## Calculated density and effective hole mass for crystals of space group Imm2 that contain oxygen

This data set lists the density and effective hole mass of 8 crystals of space group Imm2 that contain oxygen, all calculated with PBE in CP2K.

\begin{tabular}{lrr}
\hline
crystal & density (g/cm³) & hole mass (mₑ) \\
\hline
Hf2TiSnPb4O12 & 9.1 & 0.614 \\
CaMgTi2O6 & 3.9 & 1.108 \\
ZrAl2PbO6 & 6.8 & 1.224 \\
TiAl2PbO6 & 6.3 & 1.262 \\
BaCaTi2O6 & 4.7 & 1.396 \\
Si2GeSnO8 & 5.4 & 1.452 \\
Si3Ge2O10 & 1.9 & 1.999 \\
Si3Sn2O10 & 2.0 & 2.551 \\
\hline
\end{tabular}

- The largest effective hole mass in the table belongs to Si3Sn2O10, at 2.551 mₑ. The smallest belongs to Hf2TiSnPb4O12, at 0.614 mₑ.
- In most cases, a crystal whose density is higher has an effective hole mass that is smaller, although there are exceptions.
- Compare TiAl2PbO6 with CaMgTi2O6. Although TiAl2PbO6 has the higher density (6.3 g/cm³, against 3.9 g/cm³ for CaMgTi2O6), its effective hole mass of 1.262 mₑ is larger than the 1.108 mₑ of CaMgTi2O6.
- The 3 crystals that contain silicon have a mean effective hole mass of 2.001 mₑ, and the others one of 1.121 mₑ.

With PBE, volumes usually come out a little larger than measured, which makes the densities a little too low.